The following table gives calculated values of Young's modulus and elastic constant C12 for 7 crystals of space group I-4m2. The calculations were carried out in UPET at the PET-OMAD-S level.

| crystal | Young's modulus (GPa) | C12 (GPa) |
|---|---|---|
| AlGa4P5 | 111.6 | 31 |
| Al3As2N | 119.1 | 49 |
| GeSn3C2 | 118.5 | 61 |
| YScAl2Ga4N8 | 162.2 | 105 |
| TiMoC | 212.5 | 127 |
| TiAlN | 169.1 | 128 |
| TiMoN | 270.2 | 129 |

As a rule, though not without exceptions, the crystals with a higher Young's modulus are also those with a higher elastic constant C12. One pair that departs from this trend is Al3As2N and GeSn3C2. Although the Young's modulus of Al3As2N is higher (119.1 GPa compared with 118.5 GPa), its elastic constant C12 of 49 GPa is lower than the 61 GPa found for GeSn3C2.

Averaged over the 3 crystals that contain titanium, the Young's modulus comes to 217.3 GPa, compared with 127.8 GPa for the others. The Young's modulus spans a range from 111.6 GPa for AlGa4P5 up to 270.2 GPa for TiMoN.